# Calculated shear modulus and elastic constant C12 for crystals that contain titanium

We calculated shear modulus and elastic constant C12 for 13 crystals that contain titanium. The runs used PBE+D3(BJ) in the unnamed code. Results are in the table.

\begin{tabular}{lrr}
\hline
crystal & shear modulus (GPa) & C12 (GPa) \\
\hline
HfTiTe4 (P-3m1) & 26 & 16.84 \\
HfTiSe4 (P-3m1) & 28 & 22.35 \\
TiAsCl (P3m1) & 24 & 24.13 \\
Zr3Hf4TiS16 (P-3m1) & 29 & 26.77 \\
ZrHf4Ti3S16 (P-3m1) & 30 & 27.28 \\
ZrTiS4 (P-3m1) & 31 & 27.52 \\
HfTiS4 (P-3m1) & 31 & 27.54 \\
TiGePTe2 (R3m) & 20 & 30.61 \\
Ti2SnS6 (P-3m1) & 28 & 31.53 \\
TiPtS4 (P-3m1) & 36 & 44.54 \\
Ti4Te3Se3S2 (P3m1) & 11 & 49.95 \\
TiMoS4 (P-6m2) & 31 & 59.53 \\
ZrTiTe2N (R3m) & 24 & 87.13 \\
\hline
\end{tabular}

No clear link between the elastic constant C12 and the shear modulus appears in these results.